### Density and mean nearest-neighbour distance of crystals that contain phosphorus

Here you will find calculated values of the density and mean nearest-neighbour distance for 11 crystals that contain phosphorus. The calculations were done with PBE+D3(BJ) in GPAW 26.7.0.

| crystal | density (g/cm³) | mean nearest-neighbour distance (Å) |
|---|---|---|
| AsPN2Cl4 (Cm) | 2.40 | 1.867 |
| P4TeSeO4 (C2/m) | 3.39 | 1.729 |
| ZnCdP2S6 (C2) | 3.51 | 2.159 |
| Be2PI (R3m) | 3.68 | 2.178 |
| Al2GaAs2P (Imm2) | 3.82 | 2.396 |
| TiPBr (Pmmn) | 4.11 | 2.479 |
| BSbP2 (P3m1) | 4.87 | 2.226 |
| As4P3I3 (Cm) | 5.05 | 2.559 |
| BPTe4 (I222) | 5.51 | 2.313 |
| Mo2PTe2 (R-3m) | 7.67 | 2.566 |
| WP2 (I4/mmm) | 10.22 | 2.583 |

There is a tendency, with some exceptions, for the mean nearest-neighbour distance to be larger in crystals where the density is higher. Compare BSbP2 with Al2GaAs2P. Although BSbP2 has the higher density (4.87 g/cm³, against 3.82 g/cm³ for Al2GaAs2P), its mean nearest-neighbour distance of 2.226 Å is smaller than the 2.396 Å of Al2GaAs2P. WP2 has the largest mean nearest-neighbour distance in this set, 2.583 Å, while P4TeSeO4 has the smallest, 1.729 Å.